# Crystals of space group Immm: minimum optical phonon frequency, density of states near the Fermi level and Young's modulus

The following table collects calculated minimum optical phonon frequency, density of states near the Fermi level and Young's modulus for 12 crystals of space group Immm. We obtain them with PBEsol in the unnamed code.

```
crystal     min. optical phonon at Γ (cm⁻¹)  DOS within 0.2 eV of the Fermi level (states/eV per atom)  Young's modulus (GPa)
InCuAu2Sn2                             37.5                                                        0.4                  52.88
ZrHf2MoPb2                             38.1                                                        0.5                  75.02
Cu4Pt                                  86.9                                                        0.4                 163.43
Hf2AlSi2                               92.0                                                        0.4                 217.61
AlMo3                                 159.9                                                        0.7                 271.96
Nb2PtSi2                              114.0                                                        0.4                 295.48
Nb2NiSi2                              122.2                                                        0.3                 333.16
Zr2HfN3                               140.3                                                        0.3                 407.47
Rh2Ru                                 159.8                                                        0.9                 491.71
Ti2VC3                                240.3                                                        0.3                 506.84
Hf2Ta3C5                              102.6                                                        0.3                 539.38
WB4                                   312.3                                                        0.1                 603.33
```

As a rule, the minimum optical phonon frequency is higher where the Young's modulus is higher. Compare Hf2Ta3C5 with AlMo3: the Young's modulus is 539.38 GPa for Hf2Ta3C5 and 271.96 GPa for AlMo3, while the minimum optical phonon frequency is 102.6 cm⁻¹ and 159.9 cm⁻¹. So the crystal with the higher Young's modulus here has the lower minimum optical phonon frequency.